The volume per atom, Fermi velocity and density of states near the Fermi level in this table rest on calculations with rSCAN in VASP 6.6.1 and cover 20 crystals that contain tungsten. The calculations do not produce the mean atomic mass. The formula alone determines it.

```
crystal,structure,volume per atom (Å³),mean atomic mass (u),mean Fermi velocity (×10⁵ m/s),DOS within 0.2 eV of the Fermi level (states/eV per atom)
TaWC2,P4/mmm,10.7,97.2,8.49,0.39
WN,NiAs type,10.0,98.9,8.24,0.39
NbW,CsCl type,16.8,138.4,8.16,0.59
WSe3,ReO3 type,29.5,105.2,5.96,0.67
ReW3,P4/mmm,15.5,184.4,5.80,0.61
WMoSb2,P-6m2,19.7,130.8,5.74,0.42
WSi,WC type,14.9,106.0,5.09,0.30
WGe,WC type,15.9,128.2,5.08,0.28
AgW3,R-3m,15.9,164.8,5.03,0.55
WMoSiC,P3m1,12.5,80.0,4.62,0.32
HfWSi,I4mm,16.7,130.1,4.43,0.37
CoRu2W,P4/mmm,13.1,111.2,4.21,0.79
NbWCN,P3m1,10.8,75.7,3.90,0.24
VWSb2,P-6m2,19.4,119.6,3.80,0.39
TaWSb2,P-6m2,20.3,152.1,3.68,0.65
NbWSb2,P-6m2,20.4,130.1,3.46,0.69
TiNiWMo,F-43m,14.4,96.6,2.82,1.21
TiWN2,P-6m2,9.9,64.9,2.57,0.17
AlWN2,P3m1,11.0,59.7,2.43,0.65
TiNiRuW,F-43m,13.9,97.9,2.27,0.94
```

A higher mean atomic mass generally goes along with a larger volume per atom in this table, although the trend is not strict. One exception involves ReW3 and WSe3. The mean atomic mass of ReW3 (184.4 u) exceeds that of WSe3 (105.2 u), while its volume per atom (15.5 Å³) is smaller than that of WSe3 (29.5 Å³). AgW3 and NbWSb2 also break the tendency. The mean atomic mass of AgW3 is higher (164.8 u against 130.1 u), but its volume per atom is smaller, at 15.9 Å³ against 20.4 Å³. WSe3 shows the largest volume per atom in the table, at 29.5 Å³, while TiWN2 shows the smallest volume per atom, at 9.9 Å³.